## Computed density of states near the Fermi level and Fermi velocity of crystals that contain tin

For 7 crystals that contain tin, the table gives the density of states near the Fermi level and Fermi velocity that VASP 6.6.1 yields at the PBE+SOC level. We take the crystal structures as relaxed with PBEsol and do not relax them again. The mean atomic mass does not come from the calculations but follows from the formula.

```
crystal	DOS within 0.2 eV of the Fermi level (states/eV per atom)	mean Fermi velocity (×10⁵ m/s)	mean atomic mass (u)
Zr3Sn (Fm-3m)	1.4	2.238	98.1
NbSiSnC (Pmm2)	0.6	3.435	62.9
ZrSiSnC (Pmm2)	0.7	3.483	62.5
GeSn2C (R3m)	0.2	4.071	80.5
SnC (rock salt)	0.4	6.540	65.4
GeSn2C (Pmm2)	0.3	7.354	80.5
SnGeSiC (Pmm2)	0.3	8.329	57.9
```

A higher Fermi velocity tends to go with a lower density of states near the Fermi level in this set. GeSn2C (Pmm2) and GeSn2C (R3m) run against this tendency: GeSn2C (Pmm2) has the higher Fermi velocity of the two (7.354 ×10⁵ m/s against 4.071 ×10⁵ m/s), yet its density of states near the Fermi level, 0.3 states/eV per atom, is higher than that of GeSn2C (R3m), 0.2 states/eV per atom. At 1.4 states/eV per atom, the density of states near the Fermi level of Zr3Sn exceeds that of every other crystal here, and at 0.2 states/eV per atom, the density of states near the Fermi level of GeSn2C (R3m) falls below all the rest.